The table lists the effective electron mass and minimum direct gap of 11 crystals of four elements, calculated with GLLB-SC in GPAW. The crystal structures had been relaxed beforehand with r2SCAN. The column of mean atomic mass follows from composition alone.

| crystal | structure | electron mass (mₑ) | minimum direct gap (eV) | mean atomic mass (u) |
|---|---|---|---|---|
| Cs2LiYCl6 | Fm-3m | 1.287 | 8.5 | 57.4 |
| Ba2ZrTiO6 | P4/mmm | 0.827 | 4.6 | 51.0 |
| Ba2SrTi3O9 | Cmmm | 0.765 | 3.9 | 43.3 |
| HgPbSeS | Pmm2 | 0.277 | 1.6 | 129.7 |
| GaH3NF3 | Aem2 | 0.608 | 9.1 | 18.0 |
| Ba2ScNbO6 | P4/mmm | 0.590 | 2.4 | 50.9 |
| BaSn2PbO6 | P4/mmm | 0.287 | 3.9 | 67.8 |
| MgSc4ZnO8 | F-43m | 0.572 | 6.5 | 28.4 |
| YSc2InO6 | R3 | 0.561 | 6.5 | 39.0 |
| Tl2SnAs2S6 | P-3 | 0.413 | 2.1 | 79.1 |
| NaSn2BiO6 | P4mm | 0.330 | 4.1 | 56.5 |

Of the crystals listed, GaH3NF3 has the largest minimum direct gap (9.1 eV) and HgPbSeS the smallest minimum direct gap (1.6 eV). Across the table, the mean atomic mass generally falls as the minimum direct gap rises. Cs2LiYCl6 and Ba2SrTi3O9 run against this tendency: Cs2LiYCl6 has the larger minimum direct gap (8.5 eV against 3.9 eV), yet its mean atomic mass is higher (57.4 u against 43.3 u).